Calculated distance to the site's neighbours and change in volume per atom of point defects in crystals that contain silicon

The table covers 8 point defects in crystals that contain silicon. Its columns give the distance to the site's neighbours and change in volume per atom. Every value comes from a calculation with CHGNet 0.3.0 in the chgnet package.

| crystal | crystal structure | defect | mean distance to neighbours (Å) | change in volume (%) |
|---|---|---|---|---|
| SiCO4 | I4_1md | 12.5% Ga | 1.7195 | 6.4 |
| Ta3VSi4 | Pmm2 | 8.33% W | 2.7815 | -0.6 |
| SiSn | R3m | 25% Ga | 2.5606 | 2.9 |
| TiSi2 | Cmcm | 4.17% Ga, +1.5% biaxial strain in the (010) plane | 2.6674 | 0.4 |
| Hf3Ni2Si3 | Cmcm | 8.33% Ge | 2.4425 | 0.4 |
| Si | C2/m | 6.25% Ga | 2.4811 | 1.1 |
| Si5Ge2Sn | R3m | In-doped, cell of 32 atoms | 2.5655 | -0.2 |
| NbSi2C3 | I-4m2 | Sb-doped, cell of 30 atoms | 2.1462 | 1.3 |

Crystals with a larger distance to the site's neighbours mostly have a smaller change in volume per atom. SiSn with 25% Ga is an exception. Its distance to the site's neighbours is larger than that of Hf3Ni2Si3 with 8.33% Ge, 2.5606 Å against 2.4425 Å. Yet its change in volume per atom is larger, 2.9 % against 0.4 %.

For SiCO4 with 12.5% Ga, the change in volume per atom is 6.4 %. No other crystal here reaches that. At the other end stands Ta3VSi4 with 8.33% W, with -0.6 %. SiSn with 25% Ga and In-doped Si5Ge2Sn have nearly the same distance to the site's neighbours, 2.5606 Å and 2.5655 Å. Their change in volume per atom differs clearly, 2.9 % against -0.2 %.